## Calculated density and mean nearest-neighbour distance of crystals of three elements

This table gives the density and mean nearest-neighbour distance of 16 crystals of three elements as calculated with SevenNet-0 in SevenNet. Mean atomic masses were worked out from the formulas and do not depend on the method of calculation.

```
crystal,structure,density (g/cm³),mean nearest-neighbour distance (Å),mean atomic mass (u)
Mg3PN,Pm-3m,2.708,2.26,24
TiCrO4,Cmmm,4.343,1.95,27
Al3InN4,P3m1,4.379,1.92,31
SrTiO3,Amm2,4.931,2.07,37
SbO2F,P4_2/mmc,4.742,1.95,43
YGaN2,C2/m,6.268,2.15,47
Zr3TiS8,Amm2,4.009,2.61,48
TaNbO5,Pm,5.877,1.95,51
LaY4N5,R-3m,6.029,2.48,56
Al5Cu4Ag3,Cmm2,6.426,2.57,59
Ti4Co7Ge6,Im-3m,7.700,2.47,61
Zr4Co7Ge6,Im-3m,8.180,2.53,71
Nb4As3P,Cm,7.419,2.57,78
Cd2SeS,P6_3mc,4.963,2.60,84
In2SbAs,P-4m2,5.366,2.75,107
TiMoTe4,P4/mmm,7.053,2.92,109
```

- Crystals with a higher mean atomic mass tend to have a larger mean nearest-neighbour distance as well.
- The mean atomic mass of SbO2F is higher than that of Mg3PN, 43 u compared with 24 u, and still its mean nearest-neighbour distance is smaller: 1.95 Å for SbO2F, 2.26 Å for Mg3PN.
- A further exception is Ti4Co7Ge6: its mean atomic mass of 61 u is higher than that of Zr3TiS8 (48 u), yet its mean nearest-neighbour distance of 2.47 Å is smaller than that of Zr3TiS8, which is 2.61 Å.
- The largest mean nearest-neighbour distance in this set belongs to TiMoTe4 (2.92 Å) and the smallest to Al3InN4 (1.92 Å).